# Table of mean nearest-neighbour distance and net spin moment per atom for crystals that contain rhenium

For 8 crystals that contain rhenium, I computed the mean nearest-neighbour distance and net spin moment per atom with the unnamed code at the r2SCAN level, and the results are collected in the following table. The mean atomic mass follows directly from the formula and does not depend on the calculations.

```
crystal              mean nearest-neighbour distance (Å)  net moment per atom (μB)  mean atomic mass (u)
InAgPdRe (F-43m)                                    2.81                       0.6                   129
Mn2CdReGe2 (Cccm)                                   2.58                       1.2                    92
Fe7RhRe4Si4 (P-43m)                                 2.47                       0.8                    84
MnHg2ReO6 (Fm-3m)                                   2.08                       0.4                    74
RePbF6 (R-3m)                                       2.05                       0.4                    63
SrReTeO6 (P312)                                     2.03                       0.1                    55
BaReF6 (R-3m)                                       2.06                       0.4                    55
Sr2MgReO6 (Fm-3m)                                   2.10                       0.1                    48
```

The mean nearest-neighbour distance is largest for InAgPdRe and smallest for SrReTeO6, with values of 2.81 Å and 2.03 Å. Crystals with a larger mean nearest-neighbour distance mostly have a higher mean atomic mass as well. Compared with RePbF6, Sr2MgReO6 has a larger mean nearest-neighbour distance, 2.10 Å against 2.05 Å. Its mean atomic mass, however, is lower: 48 u for Sr2MgReO6 and 63 u for RePbF6.